Calculated lattice parameter a and density of crystals of space group I4/mmm that contain tin

VASP calculations with SCAN supplied the lattice parameter a and density of the 6 crystals of space group I4/mmm that contain tin tabulated below.

| crystal | a (Å) | density (g/cm³) |
|---|---|---|
| Sn | 3.95 | 7.34 |
| SnPb2S3 | 4.17 | 6.78 |
| Sn4PbTe5 | 4.51 | 6.76 |
| Ba2SnO4 | 4.15 | 6.62 |
| Sn4PbSe5 | 4.27 | 6.51 |
| Sn4PbS5 | 4.13 | 5.63 |

In this set, the density does not follow the lattice parameter a in any recognizable way. In this set the lattice parameter a is largest for Sn4PbTe5 (4.51 Å) and smallest for Sn (3.95 Å). With each step down the group, the lattice parameter a increases: Sn4PbS5 4.13 Å, Sn4PbSe5 4.27 Å, Sn4PbTe5 4.51 Å.